Calculated maximum atomic spin moment and density of states near the Fermi level for point defects in crystals that contain ruthenium

This table holds maximum atomic spin moment and density of states near the Fermi level for 11 point defects in crystals that contain ruthenium. The values come from PBEsol calculations in Quantum ESPRESSO 7.5.

```
crystal     crystal structure                                              defect  max. spin moment of an atom (μB)  DOS within 0.4 eV of the Fermi level (states/eV per atom)
CoRuSi                  P-62m                                            11.1% Ni                               1.3                                                        1.0
Sr2HfRuO6                C2/m                                             16.7% N                               0.6                                                        0.4
Co3RuSi4                   R3                                            12.5% Al                               0.3                                                        0.6
Ta3Ru                  P4/mmm                          Fe-doped, cell of 32 atoms                               0.9                                                        0.6
Sr2ZrRuO6                I4/m                                             16.7% F                               0.6                                                        0.4
Sr2TiRuO6              P4/mmm                                             8.33% N                               0.0                                                        0.1
FeRu2Sn               Heusler                 Fe-on-Sn antisite, cell of 32 atoms                               3.1                                                        0.8
IrRu                  WC type                                            5.56% Fe                               2.5                                                        1.0
BaRu2As2               I4/mmm                                              25% Cr                               2.2                                                        0.7
VFeRu2                Heusler                                              25% Ta                               3.1                                                        0.9
Al4CoNiRu2               R-3m  Co-on-Al antisite (14-fold site), cell of 32 atoms                               1.9                                                        0.4
```

Averaged over the 3 crystals that contain oxygen, the density of states near the Fermi level is 0.3 states/eV per atom. The remaining crystals average 0.8 states/eV per atom. As a rule, a larger maximum atomic spin moment goes with a higher density of states near the Fermi level in this table. Compare the Fe-on-Sn antisite in FeRu2Sn and CoRuSi with 11.1% Ni: the maximum atomic spin moment is 3.1 μB against 1.3 μB, the density of states near the Fermi level 0.8 states/eV per atom against 1.0 states/eV per atom, so the Fe-on-Sn antisite in FeRu2Sn combines a larger maximum atomic spin moment with a density of states near the Fermi level that is lower.